Fermi velocities for a set of crystals of space group P4/mmm: calculated values

The table below lists the Fermi velocities of 10 crystals of space group P4/mmm, calculated with LDA in Quantum ESPRESSO. Prior to these calculations, all structures were relaxed with r2SCAN. Unlike the other columns, the mean atomic mass is derived from the formula alone and was not calculated.

```
crystal   mean atomic mass (u)  mean Fermi velocity (×10⁵ m/s)
ZrTaC2                   74.05                             7.4
Al2CoRu                  53.49                             3.7
TiAlCu2                  50.49                             3.9
TiAl                     37.42                             3.6
ZrTaCN                   74.55                             8.7
VO2F                     25.48                             3.0
GaSnTe2                 110.91                             5.6
PtGeTeSe                118.57                             9.5
MgTaN2                   58.32                             9.4
Nb2CN                    52.96                             7.7
```

A higher Fermi velocity mostly goes together with a higher mean atomic mass in this table. The tendency does not hold for MgTaN2 and GaSnTe2: with 9.4 ×10⁵ m/s the Fermi velocity of MgTaN2 is higher than the 5.6 ×10⁵ m/s of GaSnTe2, while the mean atomic mass of MgTaN2, 58.32 u, is lower than that of GaSnTe2, 110.91 u. PtGeTeSe and MgTaN2 have nearly the same Fermi velocity (9.5 ×10⁵ m/s and 9.4 ×10⁵ m/s), yet their mean atomic masses differ clearly, at 118.57 u and 58.32 u. Averaged over the 3 crystals that contain aluminium, the Fermi velocity is 3.7 ×10⁵ m/s. For the others, the average is 7.3 ×10⁵ m/s. The Fermi velocity ranges from 3.0 ×10⁵ m/s for VO2F to 9.5 ×10⁵ m/s for PtGeTeSe.